Results for films with (110) faces: density of states near the Fermi level and net spin moment per atom

The table below lists the density of states near the Fermi level and net spin moment per atom of 6 films with (110) faces, as they were calculated with optB88-vdW in SIESTA 5.4.2. The calculations started from structures that had already been relaxed with PBE.

| crystal | crystal structure | film | DOS within 0.2 eV of the Fermi level (states/eV per atom) | net moment per atom (μB) |
|---|---|---|---|---|
| Al2CoRh(110) | P4/mmm | 10.4 Å | 0.53 | 0.023 |
| MnAl2Cu(110) | P4/mmm | 8.0 Å | 0.59 | 0.654 |
| Co2RhRu(110) | P4/mmm | 7.4 Å | 1.72 | 0.724 |
| MnFeNi2(110) | Pmmm | 6.3 Å | 0.90 | 1.976 |
| FeRh(110) | CsCl type | 12.8 Å | 0.92 | 2.105 |
| Fe(110) | bcc | 16.0 Å | 1.05 | 2.314 |

The highest density of states near the Fermi level in the table was that of Co2RhRu(110), 1.72 states/eV per atom, and the lowest was that of Al2CoRh(110), 0.53 states/eV per atom. The net spin moment per atom and the density of states near the Fermi level went largely together: a larger net spin moment per atom usually came with a higher density of states near the Fermi level. One exception was FeRh(110): its net spin moment per atom was larger than that of Co2RhRu(110) (2.105 μB against 0.724 μB), yet its density of states near the Fermi level, 0.92 states/eV per atom, was lower than the 1.72 states/eV per atom of Co2RhRu(110).